Worked example: density and Young's modulus of crystals of space group Pm

For this exercise we calculated the density and Young's modulus of 7 crystals of space group Pm with PET-OMat-S, using UPET, and collected the results in the table. The column with the mean atomic mass comes straight from the formula, not from the calculations.

<table>
<tr><th>crystal</th><th>density (g/cm³)</th><th>mean atomic mass (u)</th><th>Young's modulus (GPa)</th></tr>
<tr><td>YCo2Au2As2</td><td>10.34</td><td>107.2</td><td>66.2</td></tr>
<tr><td>Zr4Pd3PtGe4</td><td>9.31</td><td>97.5</td><td>185.4</td></tr>
<tr><td>Hf3Ti4TaSi8</td><td>7.42</td><td>70.8</td><td>230.5</td></tr>
<tr><td>V3Co3Si2GeSn</td><td>6.68</td><td>57.7</td><td>153.5</td></tr>
<tr><td>TaNbV2N4</td><td>9.06</td><td>54.0</td><td>551.6</td></tr>
<tr><td>FeCo2PtB4</td><td>9.99</td><td>51.5</td><td>287.5</td></tr>
<tr><td>Sc5Al3N8</td><td>4.17</td><td>26.1</td><td>346.9</td></tr>
</table>

Of the crystals in the table, TaNbV2N4 has the highest Young's modulus, 551.6 GPa, and YCo2Au2As2 has the lowest, 66.2 GPa. Compare the Young's modulus with the mean atomic mass: where the first is higher, the second is usually lower. A counterexample is found in Zr4Pd3PtGe4 and V3Co3Si2GeSn: 185.4 GPa against 153.5 GPa in Young's modulus, so Zr4Pd3PtGe4 has the higher Young's modulus, but 97.5 u against 57.7 u in mean atomic mass, so its mean atomic mass is higher. The 3 crystals that contain cobalt have a mean Young's modulus of 169.1 GPa, the others one of 328.6 GPa.